# Survey of mean nearest-neighbour distance, formation energy and elastic constant C12 in crystals that contain aluminium

Using UPET with PET-OMat-S, we computed the mean nearest-neighbour distance, formation energy and elastic constant C12 for a set of 10 crystals that contain aluminium, listed in the table that follows.

```
crystal      structure  mean nearest-neighbour distance (Å)  formation energy (eV/atom)  C12 (GPa)
Al4Ni3Ag        P4/mmm                                2.532                      −0.504        114
YAl2SiGe         P-3m1                                2.607                      −0.400         43
Mn2Al2GaPb        P4mm                                2.614                       0.022         66
Al3Sb           I4/mmm                                2.900                       0.201         74
AlGaIn2Sb4        P3m1                                2.759                      −0.106         29
TiNbAl2Ni4        R-3m                                2.541                      −0.532        130
ScAl4BN6          P3m1                                1.836                      −1.224        274
GaAlN2           P-4m2                                1.922                      −0.979         41
AlMo3       Cu3Au type                                2.797                       0.058        193
AlSbAsN           P3m1                                2.160                       0.045         73
```

We see no clear connection between the elastic constant C12 and the mean nearest-neighbour distance across these crystals. Close in elastic constant C12 (74 GPa and 73 GPa), Al3Sb and AlSbAsN still end up well apart in mean nearest-neighbour distance (2.900 Å and 2.160 Å). Among these crystals, ScAl4BN6 has the highest elastic constant C12, at 274 GPa, while AlGaIn2Sb4 has the lowest elastic constant C12, at 29 GPa. The mean elastic constant C12 is 45 GPa among the 3 crystals that contain gallium and 129 GPa among the rest.